This table gives maximum shift of a host atom, defect formation energy and outward shift of the neighbours for 14 point defects in crystals that contain tin. They were computed in SevenNet 0.13.0 at the SevenNet-0+D3(BJ) level.

```
crystal      crystal structure                                                                 defect  max. shift of a host atom (Å)  defect formation energy (eV)  mean outward shift of neighbours (Å)
Sn2Se3S                   P3m1                       S-on-Se antisite (site 1 of 3), cell of 24 atoms                          0.048                          -0.2                                 -0.01
Ca3SnSe4                  Pmmm                                    Ca-on-Sn antisite, cell of 32 atoms                          0.065                          -3.4                                 -0.06
SnO2                  P4_2/mnm                                            O vacancy, cell of 23 atoms                          0.111                           1.9                                 -0.05
TiSnS4                   P-3m1                                     S-on-Sn antisite, cell of 24 atoms                          0.117                           2.6                                 -0.11
ZnSnO3                     R32                                    Zn-on-Sn antisite, cell of 40 atoms                          0.166                           3.7                                  0.04
Cs2SnCl6                 Fm-3m                                           Cl vacancy, cell of 35 atoms                          0.252                           1.7                                  0.25
Si2GeSn3N8                Imm2              N vacancy (next to 1 Ge, 1 Si and 2 Sn), cell of 27 atoms                          0.307                           1.0                                  0.01
Zr2Sn2Se3S5                 Cm                              S vacancy (site 3 of 3), cell of 23 atoms                          0.327                           1.6                                  0.12
SnSiO4                    Cmmm  Si vacancy, +1.5% biaxial strain in the (001) plane, cell of 23 atoms                          0.381                          13.4                                  0.21
BaSn2PbO6                 Amm2                              O vacancy (2-fold site), cell of 29 atoms                          0.432                           4.1                                 -0.06
SnS2                 CdI2 type                                           Sn vacancy, cell of 26 atoms                          0.770                           4.1                                  0.07
Si2GeSnO8                 Cmmm               O vacancy (next to 1 O, 2 Si and 1 Sn), cell of 23 atoms                          0.850                           3.9                                 -0.22
HfSnSe4                  P-3m1                            Se vacancy (next to 3 Sn), cell of 23 atoms                          0.966                           1.1                                 -0.06
TiSnSe4                   P3m1                                           Sn vacancy, cell of 23 atoms                          1.363                           2.4                                 -0.22
```

Within this table, the maximum shift of a host atom does not follow the outward shift of the neighbours in any clear way.

Only neutral defects are considered. Atoms removed or added are exchanged with the pure elements.